## Films with (010) faces: mean nearest-neighbour distance, surface energy, ionisation energy and minimum direct gap

In this exercise we work with 11 films with (010) faces, whose mean nearest-neighbour distance, surface energy, ionisation energy and minimum direct gap were computed at the PBEsol level in GPAW 26.7.0.

<table>
<tr><th>crystal</th><th>crystal structure</th><th>film</th><th>mean nearest-neighbour distance (Å)</th><th>surface energy (J/m²)</th><th>ionisation energy (eV)</th><th>minimum direct gap (eV)</th></tr>
<tr><td>Ge2PNO(010)</td><td>Cc</td><td>12.4 Å</td><td>1.8995</td><td>1.0</td><td>5.697</td><td>1.343</td></tr>
<tr><td>ScAlN2(010)</td><td>C2/m</td><td>7.6 Å</td><td>2.0189</td><td>3.0</td><td>3.859</td><td>0.768</td></tr>
<tr><td>PbTe(010)</td><td>NiAs type</td><td>15.5 Å</td><td>3.1246</td><td>0.3</td><td>4.554</td><td>0.206</td></tr>
<tr><td>Cd2SnO4(010)</td><td>Pbam</td><td>5.0 Å</td><td>2.0841</td><td>0.9</td><td>5.717</td><td>0.946</td></tr>
<tr><td>In3Sb2As(010)</td><td>Imm2</td><td>13.5 Å</td><td>2.6935</td><td>0.4</td><td>4.599</td><td>0.329</td></tr>
<tr><td>Al4As3P(010)</td><td>Cm</td><td>7.9 Å</td><td>2.3907</td><td>0.8</td><td>5.607</td><td>1.640</td></tr>
<tr><td>Al3As2P(010)</td><td>Imm2</td><td>17.9 Å</td><td>2.3978</td><td>0.8</td><td>5.443</td><td>1.420</td></tr>
<tr><td>YTaO4(010)</td><td>P2/c</td><td>5.4 Å</td><td>1.9414</td><td>0.7</td><td>7.695</td><td>4.653</td></tr>
<tr><td>LiGaS2(010)</td><td>Pna2_1</td><td>11.8 Å</td><td>2.2871</td><td>0.5</td><td>6.395</td><td>2.896</td></tr>
<tr><td>GaInAs2(010)</td><td>Cm</td><td>4.1 Å</td><td>2.4651</td><td>0.5</td><td>5.175</td><td>1.733</td></tr>
<tr><td>PdS2(010)</td><td>Pbca</td><td>5.6 Å</td><td>2.1574</td><td>0.4</td><td>5.551</td><td>0.787</td></tr>
</table>

Minimum direct gap and ionisation energy tend to move together here, a larger minimum direct gap mostly coming with a higher ionisation energy. GaInAs2(010) runs against this trend. Its minimum direct gap is larger than that of Cd2SnO4(010) (1.733 eV against 0.946 eV), yet its ionisation energy is lower (5.175 eV against 5.717 eV).